## Comparing formation energy, density and volume per atom across crystals that contain cadmium

The table below gives the formation energy, density and volume per atom for 17 crystals that contain cadmium. All numbers come from MACE-MPA-0+D3(BJ) calculations run in MACE.

| crystal | formation energy (eV/atom) | density (g/cm³) | volume per atom (Å³) |
|---|---|---|---|
| Mg5CdO6 (C2/m) | −2.6332 | 4.6 | 10.031 |
| MgTiCdSnO6 (R3) | −2.3845 | 5.7 | 11.727 |
| ZnCdO2 (Pmc2_1) | −1.3538 | 6.1 | 14.199 |
| CdSnO2 (P4/nmm) | −1.1869 | 6.8 | 15.976 |
| CdSnO2 (P4mm) | −1.1597 | 6.8 | 16.055 |
| MgZn3CdSe5 (R3m) | −0.7606 | 4.9 | 24.602 |
| Zn2CdSe3 (Cmc2_1) | −0.6492 | 5.4 | 24.702 |
| MgZnCd2Se4 (P3m1) | −0.7561 | 4.9 | 26.647 |
| MnCdSe2 (Cm) | −0.5050 | 5.0 | 26.932 |
| Cd8TeSe3S4 (Pm) | −0.5843 | 5.2 | 27.734 |
| MgCd2HgSe4 (Cm) | −0.6427 | 5.6 | 28.350 |
| Mg4CdTe4S (Imm2) | −0.8121 | 4.0 | 31.196 |
| Cd2TeSe (Pmc2_1) | −0.4612 | 5.6 | 31.823 |
| CdHgTeSe (R3m) | −0.3065 | 6.7 | 32.077 |
| Mg5CdTe5Se (Cm) | −0.7916 | 4.1 | 32.241 |
| Zn3Cd5Te8 (Cm) | −0.3573 | 5.7 | 32.504 |
| Mg3Cd3Te5Se (Cm) | −0.6257 | 4.7 | 33.012 |

CdHgTeSe has a formation energy of −0.3065 eV/atom. This is the highest formation energy in the table. Mg5CdO6 has the lowest formation energy, at −2.6332 eV/atom. The columns for formation energy and volume per atom show a trend. The volume per atom mostly increases as the formation energy increases.

One exception can be seen when MnCdSe2 is compared with Mg5CdTe5Se. MnCdSe2 has the higher formation energy, −0.5050 eV/atom against −0.7916 eV/atom. But its volume per atom is smaller, 26.932 Å³ against 32.241 Å³. Of the crystals in the table, 5 contain oxygen. Their mean formation energy is −1.7436 eV/atom. The mean formation energy of all others is −0.6044 eV/atom.

These results do not prove that the crystals can be made. Some of the crystals exist only on paper.